For this report, 14 films that contain germanium were studied. Their work function and density of states near the Fermi level, as calculated with PBE in VASP, are shown in the table.

| crystal | crystal structure | film | work function (eV) | DOS within 0.2 eV of the Fermi level (states/eV per atom) |
|---|---|---|---|---|
| ZnGeAsP(11-20) | R3m | 6.0 Å | 5.19 | 0.41 |
| SiGe2C(11-20) | P3m1 | 5.4 Å | 4.96 | 0.60 |
| Si3Ge2C(100) | I-4m2 | 5.5 Å | 4.93 | 0.44 |
| Ni5Pd5Pt2Si5Ge3(100) | – | 8 Å, Pt at the surface | 4.83 | 0.53 |
| Al3Ru5Ge2(110) | – | 11 Å, Ge at the surface | 4.66 | 0.82 |
| Ta5Ge2As3(100) | – | 9 Å, Ge at the surface | 4.63 | 0.65 |
| Ti2SiGe(110) | – | 7 Å, Ge at the surface | 4.55 | 0.86 |
| Si2Ge3Pb(100) | I-4m2 | 8.2 Å | 4.55 | 0.32 |
| Ta2NbGe6(001) | C222 | 20.4 Å | 4.37 | 0.57 |
| CoNiSiGe(010) | Pmc2_1 | 17.8 Å | 4.29 | 0.38 |
| CuPt2Ge3(100) | – | 12 Å, Cu at the surface | 4.23 | 0.47 |
| MoGe(001) | P2_13 | 7.5 Å | 4.18 | 0.68 |
| ZrGe(010) | Pnma | 3.9 Å | 3.89 | 0.74 |
| Zr2Ni5Pd5Si5Ge3(100) | – | 8 Å, Zr at the surface | 3.88 | 0.31 |

The highest density of states near the Fermi level is found for Ti2SiGe(110) and the lowest for Zr2Ni5Pd5Si5Ge3(100), with values of 0.86 states/eV per atom and 0.31 states/eV per atom. For this set of crystals, the work function does not follow the density of states near the Fermi level in any obvious way. Taking only the 3 crystals that contain nickel, the mean density of states near the Fermi level comes out as 0.41 states/eV per atom, compared with 0.60 states/eV per atom for the remaining ones.